# Calculated density, transverse speed of sound, volume per atom and Young's modulus for a set of crystals that contain gold

Below are SevenNet-l3i5 values of density, transverse speed of sound, volume per atom and Young's modulus for 9 crystals that contain gold, obtained with SevenNet.

| crystal | density (g/cm³) | transverse speed of sound (km/s) | volume per atom (Å³) | Young's modulus (GPa) |
|---|---|---|---|---|
| AgAu2Sb (P-6m2) | 12.8 | 0.7 | 20.2 | 20.74 |
| InCoAu2 (P3m1) | 13.7 | 0.9 | 17.2 | 34.09 |
| Cu5AuSn2 (Pmm2) | 10.1 | 1.2 | 15.4 | 43.60 |
| NiCu4Au3Sn4 (Amm2) | 10.6 | 1.3 | 18.0 | 53.78 |
| NiAuSn2 (P3m1) | 10.1 | 1.5 | 20.3 | 60.18 |
| LaGaAu2O4 (C2/m) | 8.6 | 1.7 | 16.1 | 72.42 |
| AuPd3 (Cu3Au type) | 13.3 | 1.9 | 16.1 | 125.50 |
| Ni3Au (R-3m) | 11.8 | 2.2 | 13.2 | 147.67 |
| Al4AgAu3O8 (Imm2) | 8.4 | 2.7 | 11.5 | 168.22 |

Extremes of Young's modulus: Al4AgAu3O8 at 168.22 GPa and AgAu2Sb at 20.74 GPa. Ordering by Young's modulus or by transverse speed of sound gives the identical sequence.